Computed mean nearest-neighbour distance, surface energy and density of states near the Fermi level of selected films with (100) faces that contain lead

The following table summarises the mean nearest-neighbour distance, surface energy and density of states near the Fermi level of 8 films with (100) faces that contain lead, each calculated with PBE as implemented in the unnamed code.

```
crystal,crystal structure,film,mean nearest-neighbour distance (Å),surface energy (J/m²),DOS within 0.2 eV of the Fermi level (states/eV per atom)
YScPb(100),I4/mmm,9.0 Å,3.14,1.14,1.522
NiPb3P4(100),I-42m,11.9 Å,2.39,0.23,0.393
SrNb2PbO6(100),I-42m,8.6 Å,2.08,0.95,0.302
GePb2(100),I-4m2,4.7 Å,2.97,0.18,0.681
ZnCu2PbS4(100),I-4,8.3 Å,2.32,0.35,0.489
Si4Ge5Pb(100),I-4m2,4.1 Å,2.46,0.63,0.362
Sr4PdPb(100),Pmn2_1,5.3 Å,3.08,0.32,0.831
Si2Ge3Sn6Pb(100),C2,13.3 Å,2.68,0.71,0.216
```

The density of states near the Fermi level does not follow the surface energy in any obvious way here. Among the crystals in the table, YScPb(100) has the highest surface energy (1.14 J/m²) and GePb2(100) has the lowest surface energy (0.18 J/m²).